### Table of crystals of space group P4/mmm with volume per atom, density of states near the Fermi level, maximum zone-centre phonon frequency without LO shift and minimum optical phonon frequency

For 7 crystals of space group P4/mmm I calculated the volume per atom, density of states near the Fermi level, maximum zone-centre phonon frequency without LO shift and minimum optical phonon frequency with LDA, using CP2K, and collected the results in the table below.

```
crystal,volume per atom (Å³),DOS within 0.2 eV of the Fermi level (states/eV per atom),"max. phonon at Γ, no LO shift (cm⁻¹)",min. optical phonon at Γ (cm⁻¹)
TiAlCo2,11.601,0.7,411.34,199
TiGa,14.672,0.7,280.59,202
YScP2,19.619,0.1,348.46,136
Zn2Sn2TeSe3,22.948,0.2,154.24,-74
ZnSnTeSe,24.109,0.3,130.48,-96
CdSnTeSe,26.080,0.2,119.04,-37
InSnTe2,29.625,0.4,106.49,35
```

There is a general tendency for the maximum zone-centre phonon frequency without LO shift to be lower when the volume per atom is larger, but it is a tendency, not a strict rule. Compare YScP2 with TiGa. Although YScP2 has the larger volume per atom, 19.619 Å³ against 14.672 Å³, its maximum zone-centre phonon frequency without LO shift of 348.46 cm⁻¹ is higher than that of TiGa, 280.59 cm⁻¹.

Averaged over the 4 crystals that contain tellurium, the maximum zone-centre phonon frequency without LO shift comes to 127.56 cm⁻¹, compared with 346.80 cm⁻¹ for the remaining ones. Of all the entries, InSnTe2 has the lowest maximum zone-centre phonon frequency without LO shift (106.49 cm⁻¹), while TiAlCo2 has the highest (411.34 cm⁻¹).

As a rule, LDA underestimates volumes slightly, so the densities come out slightly high. In the phonon table, a negative frequency is how an imaginary frequency is reported. An imaginary mode tells you that the structure is not stable in this form.